**Volume per atom and density for crystals with the zinc-blende structure**

The following values are calculated, not measured: volume per atom and density for 11 crystals with the zinc-blende structure, obtained with BLYP+D4 in VASP.

```
crystal  volume per atom (Å³)  density (g/cm³)
NdTe                     47.8              4.7
CdTe                     35.4              5.6
HgSe                     30.5              7.6
InAs                     29.2              5.4
AlHg                     28.4              6.7
CuI                      27.3              5.8
HgS                      26.9              7.2
CdS                      25.7              4.7
ZnSe                     23.1              5.2
GaP                      20.2              4.1
GaN                      11.5              6.1
```

The density and the volume per atom vary largely independently of each other in these data. The density follows directly from two quantities, the mean atomic mass and the volume per atom: it is their ratio, and with u and Å³ as units a factor of 1.6605 converts it to g/cm³. At the upper end of the density values is HgSe with 7.6 g/cm³. At the lower end is GaP with 4.1 g/cm³.